## Computed formation energy and mean nearest-neighbour distance of crystals that contain calcium

Listed below are 14 crystals that contain calcium. For each, the formation energy and mean nearest-neighbour distance were obtained by calculation with SevenNet-0 in SevenNet 0.13.0.

```json
[
  {"crystal": "Ca2SiO4", "structure": "Pnma", "formation energy (eV/atom)": -3.1166, "mean nearest-neighbour distance (Å)": 1.847},
  {"crystal": "Ca2Ta2O7", "structure": "Fd-3m", "formation energy (eV/atom)": -3.0790, "mean nearest-neighbour distance (Å)": 2.070},
  {"crystal": "Ca2HfSnO6", "structure": "Fm-3m", "formation energy (eV/atom)": -2.7212, "mean nearest-neighbour distance (Å)": 2.210},
  {"crystal": "SrCaTiSnO6", "structure": "I-4", "formation energy (eV/atom)": -2.7020, "mean nearest-neighbour distance (Å)": 2.096},
  {"crystal": "Ca2TiSnO6", "structure": "P4/mmm", "formation energy (eV/atom)": -2.6142, "mean nearest-neighbour distance (Å)": 2.130},
  {"crystal": "Ca2TiPbO6", "structure": "Fm-3m", "formation energy (eV/atom)": -2.2932, "mean nearest-neighbour distance (Å)": 2.144},
  {"crystal": "SrCaGe2O6", "structure": "P4/mmm", "formation energy (eV/atom)": -2.2218, "mean nearest-neighbour distance (Å)": 2.063},
  {"crystal": "Ca2RuSnO6", "structure": "I4/m", "formation energy (eV/atom)": -1.9590, "mean nearest-neighbour distance (Å)": 2.106},
  {"crystal": "CaLiO2", "structure": "P4/mmm", "formation energy (eV/atom)": -1.9527, "mean nearest-neighbour distance (Å)": 2.052},
  {"crystal": "Ca3MgSe4", "structure": "Pm-3m", "formation energy (eV/atom)": -1.7936, "mean nearest-neighbour distance (Å)": 2.929},
  {"crystal": "Ba2CaPb3O9", "structure": "P-3m1", "formation energy (eV/atom)": -1.6504, "mean nearest-neighbour distance (Å)": 2.316},
  {"crystal": "CaSi2", "structure": "R-3m", "formation energy (eV/atom)": -0.3872, "mean nearest-neighbour distance (Å)": 2.649},
  {"crystal": "SrCaNi8Sn4", "structure": "I422", "formation energy (eV/atom)": -0.3490, "mean nearest-neighbour distance (Å)": 2.617},
  {"crystal": "BaCaLiMgZn2", "structure": "Pm", "formation energy (eV/atom)": -0.1510, "mean nearest-neighbour distance (Å)": 3.018}
]
```

Crystals with a larger mean nearest-neighbour distance tend to have a higher formation energy as well. Of Ca2HfSnO6 and CaLiO2, it is Ca2HfSnO6 that has the larger mean nearest-neighbour distance (2.210 Å, against 2.052 Å for CaLiO2). Its formation energy, however, is lower: −2.7212 eV/atom against −1.9527 eV/atom. Averaged over the 10 crystals that contain oxygen, the formation energy is −2.4310 eV/atom, compared with −0.6702 eV/atom for the others. With respect to the formation energy, the extremes are BaCaLiMgZn2 at −0.1510 eV/atom and Ca2SiO4 at −3.1166 eV/atom.